# Sheets that contain selenium: energy above the bulk, minimum direct gap, layer spacing and mean nearest-neighbour distance

The following data cover 12 sheets that contain selenium. Their energy above the bulk, minimum direct gap, layer spacing and mean nearest-neighbour distance were calculated with PBE+D3(BJ), using GPAW 26.7.0.

```
crystal          form  energy above the bulk (J/m²)  minimum direct gap (eV)  layer spacing (Å)  mean nearest-neighbour distance (Å)
Y2Se3        3 layers                           0.3                      2.3               9.48                                2.789
Ga3SeS2      3 layers                           0.3                      1.6               7.81                                2.381
GaIn5Se5S    2 layers                           0.3                      1.2               8.27                                2.580
SiSeS        2 layers                           0.4                      1.2               5.90                                2.375
ZnPbSe2      2 layers                           0.3                      1.1               7.94                                2.592
Pt3SeS5      2 layers                           0.6                      0.7               4.83                                2.406
SbAsTe2Se    2 layers                           0.5                      0.6               9.63                                2.877
BiAsTe2Se    2 layers                           0.5                      0.6               9.69                                2.910
AlAuSe2      2 layers                           0.4                      0.5               5.51                                2.447
BiSb5Te6Se3  2 layers                           0.4                      0.5               9.87                                2.979
ZrHf3Se8     2 layers                           0.5                      0.4               6.09                                2.672
ZrHfSe4      3 layers                           0.5                      0.3               6.07                                2.673
```

On the whole, a higher energy above the bulk goes with a smaller minimum direct gap. Pt3SeS5 is an exception: its energy above the bulk is higher than that of AlAuSe2 (0.6 J/m² against 0.4 J/m²), yet its minimum direct gap is larger (0.7 eV against 0.5 eV). SbAsTe2Se and BiSb5Te6Se3 likewise break the trend. The energy above the bulk of SbAsTe2Se is higher, at 0.5 J/m² compared with 0.4 J/m², whereas its minimum direct gap is larger: 0.6 eV against 0.5 eV for BiSb5Te6Se3. Of the crystals listed, Y2Se3 has the largest minimum direct gap (2.3 eV) and ZrHfSe4 the smallest minimum direct gap (0.3 eV).